**Crystals that contain tungsten: elastic constant C33 and Debye temperature**

The table lists the elastic constant C33 and Debye temperature of 9 crystals that contain tungsten, calculated with PET-OMat-S in UPET 0.3.1.

```
crystal,structure,C33 (GPa),elastic Debye temperature (K)
CrW2MoN4,P3m1,661.8,595.01
TiWSi2,R-3m,169.7,329.28
TaWCN,P-6,657.3,476.39
Hf2CrWN2,P4mm,427.5,451.16
Zr2WSi2,P4/mbm,250.4,478.30
V2CrWN2,P4mm,498.7,556.64
W2MoC3,P-6m2,900.3,658.76
W5Mo3,R32,374.3,360.55
Ta3W,P4/mmm,267.6,198.93
```

The elastic constant C33 ranges from 169.7 GPa for TiWSi2 up to 900.3 GPa for W2MoC3. In general, where the Debye temperature is higher, the elastic constant C33 is higher too. Compare Zr2WSi2 and Hf2CrWN2. The Debye temperature of Zr2WSi2 is higher, 478.30 K against 451.16 K, yet its elastic constant C33 of 250.4 GPa is lower than the 427.5 GPa of Hf2CrWN2. TaWCN and Zr2WSi2 share almost the same Debye temperature (476.39 K, 478.30 K) and still differ clearly in elastic constant C33 (657.3 GPa, 250.4 GPa).